Using LAMMPS 22 Jul 2025 with EAM, the surface energy and mean nearest-neighbour distance were computed for 8 films with (111) faces that contain platinum. The table below summarises the results.

| crystal | crystal structure | film | surface energy (J/m²) | mean nearest-neighbour distance (Å) |
|---|---|---|---|---|
| Ag3Pt(111) | Cu3Au type | 6.9 Å | 1.249 | 2.76 |
| AuPt3(111) | Cu3Au type | 11.6 Å | 1.688 | 2.72 |
| PdPt3(111) | Cu3Au type | 11.4 Å | 2.019 | 2.70 |
| Pt(111) | fcc | 9.0 Å | 1.441 | 2.68 |
| AgPt3(111) | Cu3Au type | 9.1 Å | 1.855 | 2.67 |
| Au3Pt(111) | Cu3Au type | 4.7 Å | 0.534 | 2.66 |
| Al2Pt(111) | antifluorite | 13.6 Å | 1.048 | 2.53 |
| Fe3Pt(111) | Cu3Au type | 4.2 Å | 2.099 | 2.48 |

Within this table, the mean nearest-neighbour distance showed no consistent dependence on the surface energy. The surface energy ranged from 0.534 J/m² for Au3Pt(111) to 2.099 J/m² for Fe3Pt(111).